Calculations with PBE in CP2K 2026.2 gave the maximum gap near the Fermi level and maximum atomic spin moment listed here for 14 point defects in crystals that contain nitrogen. The crystal structures were relaxed beforehand with PBEsol.

```
crystal     crystal structure                                                                 defect  max. gap near the Fermi level (eV)  max. spin moment of an atom (μB)
ScAlN2                     Cm  Cd-doped, +1.5% biaxial strain in the (10-10) plane, cell of 36 atoms                               2.606                             0.263
Ge3N4                    P31c                             Ge vacancy (site 2 of 2), cell of 27 atoms                               1.216                             1.051
Si2GeN4                    Pm                                             Sb-doped, cell of 28 atoms                               1.731                             0.507
Si3N4                   I-43d                                     Si-on-N antisite, cell of 28 atoms                               1.823                             0.719
Sc2Al3GaN6                 Cm              N vacancy (next to 1 Al, 1 Ga and 2 Sc), cell of 35 atoms                               1.346                             0.260
SiGeN2O                  P2_1                                                                12.5% S                               1.507                             0.647
ScInN2                   R-3m     Pb-doped, −2% biaxial strain in the (0001) plane, cell of 28 atoms                               0.594                             0.324
SiGeSnN4           I2_12_12_1                                             Al-doped, cell of 28 atoms                               1.897                             0.107
ZnCdC4S4N4                I-4                                            N vacancy, cell of 27 atoms                               1.616                             0.716
Ca6MnN5              P6_3/mcm                                       F interstitial, cell of 25 atoms                               0.869                             1.772
LaBN2                     P-1                                       B interstitial, cell of 25 atoms                               0.523                             0.419
Si3Ge3N8                   C2                              N vacancy (site 3 of 4), cell of 27 atoms                               0.994                             0.622
Al5InN6                    Cm                             Al vacancy (site 3 of 5), cell of 23 atoms                               1.419                             0.757
Al2BN3                      –                                    Al vacancy, sheet, cell of 23 atoms                               2.182                             0.929
```

Of all entries, the F interstitial in Ca6MnN5 has the largest maximum atomic spin moment (1.772 μB) and Al-doped SiGeSnN4 the smallest (0.107 μB). Sorting the crystals by maximum gap near the Fermi level reveals no clear pattern in the maximum atomic spin moment. Of the crystals, 3 contain scandium. Their mean maximum atomic spin moment is 0.282 μB, compared with 0.750 μB for the remainder.